### Maximum atomic spin moment and maximum gap near the Fermi level of point defects in crystals that contain germanium: calculated values

Please find below the maximum atomic spin moment and maximum gap near the Fermi level of 8 point defects in crystals that contain germanium, which I calculated with RPBE in SIESTA. All structures had first been relaxed with PBE, and the calculations were made on those.

| crystal | crystal structure | defect | max. spin moment of an atom (μB) | max. gap near the Fermi level (eV) |
|---|---|---|---|---|
| Ge3N4 | I-43d | F interstitial, cell of 29 atoms | 0.1 | 1.4 |
| Ge2Se3S | C2 | Br-doped, +2% biaxial strain in the (100) plane, cell of 36 atoms | 0.2 | 1.0 |
| SiGeN2O | Cm | 16.7% Bi | 0.3 | 2.3 |
| HfTi2GeO8 | P2/m | O vacancy (next to 1 Hf and 2 Ti), cell of 23 atoms | 0.4 | 1.8 |
| Si3Ge3N8 | R3 | N vacancy (next to 1 Ge and 2 Si), cell of 27 atoms | 0.4 | 1.0 |
| SiGeO4 | P2_12_12 | Ge vacancy, cell of 23 atoms | 0.5 | 2.7 |
| Si5GeN8 | I-4 | Si vacancy (site 1 of 2), cell of 27 atoms | 0.6 | 2.9 |
| Si2GeN4 | Pm | Si vacancy (site 1 of 4), cell of 27 atoms | 0.8 | 2.7 |

Crystals with a larger maximum atomic spin moment tend, on the whole, to have a larger maximum gap near the Fermi level as well. This does not hold for the N vacancy in Si3Ge3N8 and the F interstitial in Ge3N4. The maximum atomic spin moment of the N vacancy in Si3Ge3N8 is larger, at 0.4 μB against 0.1 μB, but its maximum gap near the Fermi level is smaller, at 1.0 eV against 1.4 eV.